**Calculated ionisation energy, band gap and electron affinity for films with (001) faces that contain oxygen**

This table reports calculated ionisation energy, band gap and electron affinity for 8 films with (001) faces that contain oxygen. The calculations used RPBE in VASP. The calculations used structures previously relaxed with PBE.

```
crystal	crystal structure	film	ionisation energy (eV)	band gap (eV)	electron affinity (eV)
KClO4(001)	–	7 Å, O at the surface	7.3	5.48	1.862
SrMoO4(001)	I4_1/a	12.2 Å	7.0	3.65	3.394
SrMgO2(001)	Pnma	17.1 Å	5.4	2.77	2.631
SiGeO4(001)	P2/c	7.0 Å	7.1	2.76	4.313
BiAsO4(001)	I4_1/a	8.9 Å	7.2	2.56	4.621
HfTiO4(001)	P2/c	10.3 Å	5.9	2.25	3.688
KSClO3(001)	–	7 Å, S at the surface	6.0	2.19	3.807
KSeClO3(001)	–	7 Å, Se at the surface	5.7	1.13	4.516
```

Among the entries, the largest band gap belongs to KClO4(001), at 5.48 eV, and the smallest to KSeClO3(001), at 1.13 eV. The data show a tendency for the band gap to be smaller in crystals whose electron affinity is larger. SiGeO4(001) and HfTiO4(001) run counter to this trend. The electron affinity is 4.313 eV for SiGeO4(001) and 3.688 eV for HfTiO4(001), whereas the band gap is 2.76 eV and 2.25 eV, so that the band gap of SiGeO4(001) is larger despite its larger electron affinity.